**Maximum atomic spin moment and band gap on the k-point mesh of crystals that contain tungsten**

The values of maximum atomic spin moment and band gap on the k-point mesh shown here for 14 crystals that contain tungsten were obtained from calculations with r2SCAN, run in VASP. All crystals were first relaxed with PBE+U, and the calculations were then performed on the relaxed structures. A gap below 0.1 eV counts as zero.

```
crystal,structure,max. spin moment of an atom (μB),gap on the k-point mesh (eV)
NaNiW2O8,P-3m1,1.97,0.0
Ba4Co6WO16,I-4m2,2.80,0.2
RbCoW2O8,C2/m,3.12,0.7
Cd2NiWO6,R-3,1.69,2.3
ScMnWO6,C2/c,3.71,1.1
K2VW5O18,Cmmm,0.74,0.0
KFeW2O8,P-3m1,4.20,2.2
V3WP4O20,P2,0.54,0.0
Ni6WO12,R-3,1.08,0.0
Sr4V6WO16,I-43m,1.85,0.5
Co3Cu3WO8,R-3m,2.62,0.0
YCoWO6,P-31c,0.00,2.0
NiWPb2O6,Fm-3m,1.70,2.5
VWBiO6,C2/m,1.90,0.3
```

In this table, band gap on the k-point mesh and maximum atomic spin moment show no clear relation to each other. The largest maximum atomic spin moment in the table belongs to KFeW2O8 (4.20 μB), the smallest to YCoWO6 (0.00 μB).